# The band gap, density and formation energy of crystals of space group P2/c

For 10 crystals of space group P2/c, we calculated the band gap, density and formation energy with PBE, using VASP. The results are collected in the table below. The mean atomic mass is not produced by the calculations but is fixed by the formula.

```
crystal	mean atomic mass (u)	band gap (eV)	density (g/cm³)	formation energy (eV/atom)
LuNbO4	55	3.4	7.722	-3.221
LaNbO4	49	3.4	5.852	-3.192
HfWO4	71	0.0	9.885	-2.560
ZrSnO4	46	3.3	5.237	-2.505
ZrWO4	57	0.0	6.869	-2.420
YSbO4	46	2.4	5.818	-2.394
ZnTeO4	43	0.6	6.070	-1.093
LaSiGe	80	0.0	5.760	-0.670
SiGeSn2	85	0.0	4.830	0.175
SiGe	50	0.0	4.838	0.290
```

Crystals with a higher density mostly show a lower formation energy, although not every pair need follow this. One departure concerns ZnTeO4 and ZrSnO4. With 6.070 g/cm³, ZnTeO4 has a higher density than ZrSnO4 with 5.237 g/cm³, but its formation energy is higher: -1.093 eV/atom compared with -2.505 eV/atom. Another case runs against the tendency as well. Although the density of ZrWO4 (6.869 g/cm³) is higher than that of LaNbO4 (5.852 g/cm³), the formation energy of ZrWO4 is higher than that of LaNbO4, with -2.420 eV/atom against -3.192 eV/atom. The density is highest for HfWO4 (9.885 g/cm³) and lowest for SiGeSn2 (4.830 g/cm³). LaNbO4 and LaSiGe have almost the same density (5.852 g/cm³ and 5.760 g/cm³) but a clearly different formation energy: -3.192 eV/atom against -0.670 eV/atom.